# Crystals of space group I4/mmm that contain oxygen: calculated maximum zone-centre phonon frequency without LO shift, formation energy, minimum optical phonon frequency and volume per atom

The maximum zone-centre phonon frequency without LO shift, formation energy, minimum optical phonon frequency and volume per atom of 9 crystals of space group I4/mmm that contain oxygen are listed below. They were computed with SevenNet 0.13.0, using SevenNet-l3i5.

```
crystal,"max. phonon at Γ, no LO shift (cm⁻¹)",formation energy (eV/atom),min. optical phonon at Γ (cm⁻¹),volume per atom (Å³)
Ca2HfO4,641.86,-3.1528,-117,14.435
Ca3Zr2O7,732.19,-3.0402,-158,14.651
Sc2Pb3O5F2,633.42,-2.4045,-96,15.599
Li2MgNb2O7,751.21,-2.3242,-251,12.051
Ti2N2O,693.30,-1.9647,173,14.384
ZrPb2O4,507.71,-1.9500,-110,16.297
SiPb2O4,641.86,-1.6364,-109,13.723
Sr4P2O,355.17,-1.5497,28,26.782
In2TeO2,469.85,-0.9729,-59,17.356
```

The table shows an inverse link. A larger volume per atom mostly comes with a lower maximum zone-centre phonon frequency without LO shift. Ca3Zr2O7 and SiPb2O4 go against this tendency. The volume per atom of Ca3Zr2O7 is larger, 14.651 Å³ against 13.723 Å³. Yet its maximum zone-centre phonon frequency without LO shift is higher, 732.19 cm⁻¹ against 641.86 cm⁻¹.

Imaginary phonon frequencies are written here with a negative sign. Their presence means that this form of the structure is not stable.